## Calculated mean nearest-neighbour distance, elastic constant C33 and bulk modulus for crystals of space group P3m1 that contain iodine

The table below lists the mean nearest-neighbour distance, elastic constant C33 and bulk modulus of 8 crystals of space group P3m1 that contain iodine, all calculated with SevenNet-l3i5+D3(BJ) in SevenNet.

| crystal | mean nearest-neighbour distance (Å) | C33 (GPa) | bulk modulus (GPa) |
|---|---|---|---|
| CuAgI2 | 2.6431 | 64 | 35.74 |
| Ca2I3Br | 3.0459 | 18 | 13.82 |
| ZnPb2I6 | 3.1127 | 23 | 16.36 |
| CdPb2I6 | 3.1617 | 18 | 13.64 |
| Pb2I3Br | 3.1777 | 16 | 12.72 |
| Sr2I3Br | 3.2008 | 13 | 12.43 |
| CaPb2I6 | 3.1994 | 17 | 12.57 |
| Sn2I3Br | 3.1181 | 15 | 13.32 |

As a general pattern, the mean nearest-neighbour distance tends to be smaller where the bulk modulus is higher. Some crystals may not follow it. Exceptions do occur, such as ZnPb2I6 compared with Ca2I3Br. With 16.36 GPa against 13.82 GPa, ZnPb2I6 has the higher bulk modulus, but its mean nearest-neighbour distance (3.1127 Å) is larger than that of Ca2I3Br (3.0459 Å).